Here are ionisation energy, band gap and electron affinity for 10 films that contain tellurium. All values come from HSE06@PBE calculations run in GPAW 26.7.0. Before these calculations, all structures had been relaxed with PBEsol.

```
crystal       crystal structure                     film  ionisation energy (eV)  band gap (eV)  electron affinity (eV)
Li2Te(111)         antifluorite                    3.7 Å                    5.18           3.75                   1.433
ZnTe(11-20)            wurtzite                    4.3 Å                    6.11           3.57                   2.542
MgTe(10-10)            wurtzite                    7.9 Å                    6.36           3.29                   3.066
MgCdTe2(110)              I-42d                    4.6 Å                    6.10           3.11                   2.986
ZnBeTeS(010)                 Cm                    5.8 Å                    6.23           2.46                   3.771
BeTe(110)                     –  12 Å, Te at the surface                    5.59           2.35                   3.245
Cd2TeSe(110)                  –   9 Å, Te at the surface                    5.65           1.95                   3.700
Ge3Te2S(010)                 Cm                    4.0 Å                    4.90           1.16                   3.745
GeSnTe2(010)                 Cm                    4.3 Å                    4.64           1.00                   3.635
Te8Se(100)                   C2                   14.8 Å                    4.90           0.90                   3.994
```

Of all crystals in the table, MgTe(10-10) has the highest ionisation energy (6.36 eV) and GeSnTe2(010) the lowest ionisation energy (4.64 eV). There is a general tendency for a higher ionisation energy to come with a larger band gap. ZnBeTeS(010) and Li2Te(111) don't fit this. The ionisation energy of ZnBeTeS(010) is higher (6.23 eV vs. 5.18 eV), but its band gap of 2.46 eV is smaller than the 3.75 eV of Li2Te(111).